**Computed distance to the site's neighbours and change in volume per atom across point defects in crystals that contain aluminium**

Here we present distance to the site's neighbours and change in volume per atom for 15 point defects in crystals that contain aluminium, all calculated with MACE-MPA-0 in MACE 0.3.16.

```
crystal	crystal structure	defect	mean distance to neighbours (Å)	change in volume (%)
InAlN2	P3m1	25% Si	1.9203	-0.3
AlCuO2	P6_3/mmc	Ge-doped, cell of 32 atoms	1.9449	1.5
AlN	wurtzite	Zn-doped, cell of 48 atoms	2.0362	0.3
Ti3VAl2C2	P3m1	25% N	2.0625	-0.9
AlGa2N3	Imm2	5.56% Sn	2.0711	1.5
Al2GaN3	P3m1	S-doped, cell of 48 atoms	2.2336	3.1
AlGaO3	Cm	Pb-doped, cell of 30 atoms	2.2348	4.4
AlFeCo2	P4/mmm	25% Ge	2.4923	-0.2
AlNi	CsCl type	3.12% Ga	2.5067	0.1
Al2Ga2InAs5	R3m	20% Ge	2.5423	2.2
Al2AsP	R3m	Ge-doped, +4.5% biaxial strain in the (0001) plane, cell of 28 atoms	2.5533	-0.1
TiAlCu6	Pmm2	Si-doped, cell of 32 atoms	2.5952	-0.5
Al7GaAs8	P-4m2	Mg-doped, cell of 32 atoms	2.5963	1.9
GaAlSb2	P-4m2	Sn-doped, cell of 32 atoms	2.6776	0.4
ZrAl3	I4/mmm	10% Hf	2.8928	-0.2
```

At the two ends of the change in volume per atom range sit Pb-doped AlGaO3, with 4.4 %, and Ti3VAl2C2 with 25% N, with -0.9 %. The change in volume per atom does not follow the distance to the site's neighbours in any obvious way here.

Al2Ga2InAs5 with 20% Ge and Ge-doped Al2AsP are close in distance to the site's neighbours (2.5423 Å, 2.5533 Å) yet far apart in change in volume per atom (2.2 %, -0.1 %). For the 6 crystals that contain gallium, the change in volume per atom averages 2.2 %. The other crystals average 0.0 %.